### Table of lattice parameter a and effective hole mass, crystals of space group Fd-3m that contain oxygen

This table holds calculated lattice parameter a and effective hole mass for 9 crystals of space group Fd-3m that contain oxygen. The calculations used PBEsol as implemented in VASP.

| crystal | a (Å) | hole mass (mₑ) |
|---|---|---|
| KTaO3 | 10.58 | 1.306 |
| CuReO4 | 8.58 | 3.373 |
| Pb2Bi2O7 | 10.89 | 4.314 |
| LiTaO3 | 10.31 | 1.250 |
| La2Sn2O7 | 10.70 | 1.066 |
| NaTaO3 | 10.41 | 1.254 |
| Sn2Sb2O7 | 10.51 | 2.537 |
| Y2Mn2O7 | 9.85 | 1.954 |
| TaTlO3 | 10.64 | 0.725 |

For Pb2Bi2O7 the effective hole mass is 4.314 mₑ, the largest effective hole mass listed. For TaTlO3 it is 0.725 mₑ, the smallest effective hole mass listed. The effective hole mass and the lattice parameter a show no consistent connection here. Along LiTaO3 1.250 mₑ, NaTaO3 1.254 mₑ, KTaO3 1.306 mₑ, one element moves down its group and the effective hole mass grows each time.